# Crystals that contain sulfur: minimum direct gaps

The table lists minimum direct gaps for 10 crystals that contain sulfur, calculated with HSE06@PBE in GPAW 26.7.0. Geometry relaxation was done separately, with r2SCAN. Mean atomic mass comes from the formula, not from the calculations.

| crystal | structure | mean atomic mass (u) | minimum direct gap (eV) |
|---|---|---|---|
| NaCSN | R3m | 20.3 | 5.387 |
| MgS | zinc blende | 28.2 | 4.460 |
| Mg3Se2S | P-3m1 | 43.8 | 3.681 |
| AlGaS3 | Cc | 38.6 | 3.346 |
| LiNbS3 | R3c | 39.2 | 2.000 |
| BePbS2 | P3m1 | 70.1 | 1.750 |
| LiAuH2S2 | Pm | 45.0 | 1.665 |
| HfSnSO2 | P4/mmm | 72.3 | 1.253 |
| Cd4Te3S | Cm | 108.1 | 1.049 |
| Ge4Te2SeS | C2/m | 82.1 | 0.562 |

The minimum direct gap ranges from 0.562 eV for Ge4Te2SeS to 5.387 eV for NaCSN. A larger minimum direct gap tends to go with a lower mean atomic mass in this set. Counterexample: Mg3Se2S, minimum direct gap 3.681 eV, mean atomic mass 43.8 u, against AlGaS3, minimum direct gap 3.346 eV, mean atomic mass 38.6 u. The minimum direct gap is larger for Mg3Se2S, the mean atomic mass higher.

Not all of these crystals need be possible to make. Calculations like these cannot tell, and some of the crystals exist only on paper.